Calculated volume per atom and minimum direct gap for crystals of three elements

We calculated volume per atom and minimum direct gap for 12 crystals of three elements with PBEsol, using VASP. The table gives the results.

```
crystal           volume per atom (Å³)  minimum direct gap (eV)
BeSiN2 (Pna2_1)                   8.35                    5.109
SrSi6N8 (Imm2)                   11.77                    3.504
YTaO4 (P2_1)                     11.73                    3.280
Ca3TiO5 (I4/mcm)                 12.92                    2.925
MgCrO4 (Cmcm)                    12.09                    2.411
AlCuS2 (R-3m)                    18.24                    2.005
HfTi3O8 (P2/m)                   10.84                    1.998
K2SeBr6 (Fm-3m)                  30.80                    1.906
Al6GaP7 (Cm)                     20.42                    1.765
Ga3InN4 (Cm)                     12.34                    0.986
CdSe4S (Pmn2_1)                  32.63                    0.705
Al4SbP3 (Amm2)                   22.47                    0.396
```

- CdSe4S has the largest volume per atom in the table, 32.63 Å³. The smallest volume per atom, 8.35 Å³, belongs to BeSiN2.
- In most cases, the minimum direct gap decreases as the volume per atom increases.
- Against this tendency, Ca3TiO5 has a larger volume per atom than HfTi3O8 (12.92 Å³ against 10.84 Å³) and still a larger minimum direct gap (2.925 eV against 1.998 eV).
- A further deviation concerns AlCuS2 and Ga3InN4. Although AlCuS2 has the larger volume per atom (18.24 Å³, compared with 12.34 Å³ for Ga3InN4), its minimum direct gap is larger, at 2.005 eV compared with 0.986 eV for Ga3InN4.